### Comparison of crystals of space group P6_3/mmc by maximum zone-centre phonon frequency without LO shift, density, mean nearest-neighbour distance and minimum optical phonon frequency

Listed are 9 crystals of space group P6_3/mmc together with their maximum zone-centre phonon frequency without LO shift, density, mean nearest-neighbour distance and minimum optical phonon frequency. The numbers come from calculations with MACE-MPA-0, run in MACE 0.3.16.

| crystal | max. phonon at Γ, no LO shift (cm⁻¹) | density (g/cm³) | mean nearest-neighbour distance (Å) | min. optical phonon at Γ (cm⁻¹) |
|---|---|---|---|---|
| MgAgBO3 | 1143.5 | 4.843 | 1.7143 | -147 |
| Ba3CaNb2O9 | 807.8 | 5.347 | 2.1828 | -116 |
| Ta3C2 | 606.4 | 14.229 | 2.1586 | -65 |
| Ti2VC2 | 589.9 | 4.792 | 2.0790 | -62 |
| Nb2GaC | 508.7 | 7.518 | 2.3573 | 79 |
| TiCrN2 | 458.9 | 5.843 | 2.0795 | 112 |
| InC | 300.4 | 6.271 | 2.2620 | -43 |
| TiGe | 281.7 | 4.615 | 2.5282 | 85 |
| Fe2Pb | 193.8 | 10.984 | 2.6479 | -58 |

Looking down the table, you will see that a lower maximum zone-centre phonon frequency without LO shift mostly comes with a higher minimum optical phonon frequency, although not in every case. A case that breaks the pattern is TiCrN2. Its minimum optical phonon frequency of 112 cm⁻¹ is higher than the -58 cm⁻¹ of Fe2Pb, and yet its maximum zone-centre phonon frequency without LO shift, at 458.9 cm⁻¹, is higher than the 193.8 cm⁻¹ of Fe2Pb. At 112 cm⁻¹, TiCrN2 tops the table in minimum optical phonon frequency, while MgAgBO3 sits at the bottom with -147 cm⁻¹. Among these crystals, 3 contain titanium. Their mean minimum optical phonon frequency is 45 cm⁻¹, while the rest have a mean minimum optical phonon frequency of -58 cm⁻¹.

Negative values in this phonon table are how imaginary frequencies are listed. If one appears, the crystal is not stable in the structure given here.